### Electron affinity, ionisation energy and band gap of sheets that contain sulfur

This table collects electron affinity, ionisation energy and band gap for 11 sheets that contain sulfur, each calculated with rev-vdW-DF2 in VASP.

\begin{tabular}{lrrrr}
\hline
crystal & form & electron affinity (eV) & ionisation energy (eV) & band gap (eV) \\
\hline
SnSO4 & 2 layers & 4.454 & 8.3 & 3.85 \\
Bi2S3 & 3 layers & 5.565 & 6.2 & 0.65 \\
GePbS3 & 2 layers & 4.208 & 6.1 & 1.87 \\
Hf4Se3S5 & single layer & 5.258 & 6.0 & 0.79 \\
As2S3 & single layer & 3.987 & 6.0 & 1.97 \\
CrSBr & 2 layers & 5.542 & 5.9 & 0.34 \\
MoS2 & 3 layers & 4.515 & 5.6 & 1.09 \\
WSeS & single layer & 3.803 & 5.6 & 1.75 \\
CoSbS3 & 2 layers & 5.202 & 5.4 & 0.18 \\
Pt2Se3S & 2 layers & 4.912 & 5.3 & 0.34 \\
PdS2 & 4 layers & 4.854 & 5.1 & 0.25 \\
\hline
\end{tabular}

At the top of the range in ionisation energy stands SnSO4 with 8.3 eV. At the bottom stands PdS2 with 5.1 eV. As a rule, the entries with a larger band gap are also those with a higher ionisation energy. WSeS and Bi2S3 go against this: WSeS has the larger band gap of the two (1.75 eV against 0.65 eV), yet its ionisation energy is lower, 5.6 eV against 6.2 eV.